**Table of electron affinity and minimum direct gap for films with (110) faces**

The electron affinity and minimum direct gap given here for 16 films with (110) faces were calculated, with WC as the method and SIESTA as the code. The relaxation of the structures was carried out with PBEsol, before the calculations reported here.

\begin{tabular}{lrrrr}
\hline
crystal & crystal structure & film & electron affinity (eV) & minimum direct gap (eV) \\
\hline
ZrHfO4(110) & I4\_1/a & 7.1 Å & 2.3 & 3.56 \\
Mg3Zn2O5(110) & I4/mmm & 6.4 Å & 2.6 & 2.61 \\
SnC(110) & zinc blende & 10.7 Å, H-capped & 2.7 & 1.80 \\
Sc2Si2O7(110) & C2/m & 15.2 Å & 3.1 & 4.13 \\
SiC(110) & zinc blende & 7.7 Å, H-capped & 3.2 & 2.13 \\
SiGe(110) & zinc blende & 9.8 Å, H-capped & 3.4 & 1.07 \\
ZrPtGe(110) & half-Heusler & 10.8 Å & 3.5 & 0.22 \\
GaCuTe2(110) & I-42d & 4.2 Å & 3.6 & 1.48 \\
TiPdSi(110) & half-Heusler & 4.1 Å & 3.9 & 0.34 \\
InAs(110) & – & 9 Å, As at the surface & 3.9 & 0.96 \\
GaN(110) & zinc blende & 4.9 Å & 4.2 & 1.86 \\
MgSiAs2(110) & I-42d & 12.6 Å & 4.2 & 0.99 \\
In2PN(110) & Pmc2\_1 & 10.0 Å & 4.4 & 0.83 \\
HgS(110) & zinc blende & 8.4 Å & 4.4 & 1.00 \\
In2AsN(110) & – & 9 Å, N at the surface & 4.6 & 0.22 \\
HgSe(110) & zinc blende & 8.8 Å & 4.6 & 0.78 \\
\hline
\end{tabular}

In most cases, the crystal with the larger electron affinity has the smaller minimum direct gap. Compare HgS(110) and ZrPtGe(110): HgS(110) has a larger electron affinity, 4.4 eV against 3.5 eV, and still its minimum direct gap of 1.00 eV is larger than the 0.22 eV of ZrPtGe(110). For the 3 entries that contain oxygen, the minimum direct gap averages 3.43 eV. The remaining entries average 1.05 eV.